Table of Poisson's ratio and elastic constant C12 for crystals of space group P4/mmm

Listed here are 10 crystals of space group P4/mmm with their Poisson's ratio and elastic constant C12, calculated at the PET-OMat-S level using UPET 0.3.1.

| crystal | Poisson's ratio | C12 (GPa) |
|---|---|---|
| Ta2MnFe | 0.324 | 146.1 |
| HfCrN2 | 0.255 | 149.7 |
| FeNi | 0.287 | 28.9 |
| MnPt | 0.294 | 53.9 |
| K2FeAuH6 | 0.213 | 20.6 |
| TaRuC2 | 0.351 | 330.9 |
| Al5RhMo2 | 0.312 | 150.6 |
| LaTiSO2 | 0.348 | 150.2 |
| TiAl5WMo | 0.337 | 158.6 |
| Ti2NbRu3 | 0.314 | 123.4 |

The elastic constant C12 ranges from 20.6 GPa for K2FeAuH6 to 330.9 GPa for TaRuC2. A higher Poisson's ratio usually goes together with a higher elastic constant C12 in this table. Ta2MnFe does not fit this tendency: its Poisson's ratio is higher than that of Al5RhMo2 (0.324 against 0.312), yet its elastic constant C12 is lower (146.1 GPa against 150.6 GPa). Although the Poisson's ratio is almost equal for TaRuC2 (0.351) and LaTiSO2 (0.348), the elastic constant C12 is 330.9 GPa for TaRuC2 and 150.2 GPa for LaTiSO2. Of the crystals in the table, 3 contain iron. Their mean elastic constant C12 is 65.2 GPa, compared with 159.6 GPa for the remaining ones.

These calculations say nothing about whether every crystal listed can be made, and some exist only on paper.